**Work function and density of states near the Fermi level for films that contain gold**

These are my PBE results from GPAW for 9 films that contain gold, listing the work function and density of states near the Fermi level of each. For the structures I used PBEsol relaxations done in advance, with a different method from the one used here.

| crystal | crystal structure | film | work function (eV) | DOS within 0.2 eV of the Fermi level (states/eV per atom) |
|---|---|---|---|---|
| BeAu(001) | P2_13 | 4.7 Å | 3.9 | 0.29 |
| Au2SnTe3(100) | Imm2 | 6.8 Å | 4.4 | 0.30 |
| Au3Bi(100) | Pmmn | 9.1 Å | 4.6 | 0.37 |
| Ga2Au(111) | antifluorite | 14.1 Å | 4.3 | 0.37 |
| AuSe(010) | C2/m | 7.5 Å | 4.8 | 0.49 |
| CoAu3Pd(100) | – | 8 Å, Co at the surface | 4.3 | 0.83 |
| Nb3Au2(001) | – | 8 Å, Au at the surface | 4.7 | 1.10 |
| Ni3AuPd2(100) | – | 13 Å, Au at the surface | 5.2 | 1.38 |
| AuPdPt3(100) | – | 8 Å, Au at the surface | 5.3 | 1.39 |

In general, the density of states near the Fermi level and the work function go up together here. Where the density of states near the Fermi level is higher, the work function tends to be larger too. It doesn't hold for every pair. For CoAu3Pd(100) I get a density of states near the Fermi level of 0.83 states/eV per atom and a work function of 4.3 eV, for Au3Bi(100) a density of states near the Fermi level of 0.37 states/eV per atom and a work function of 4.6 eV, so CoAu3Pd(100) has the higher density of states near the Fermi level but its work function is smaller.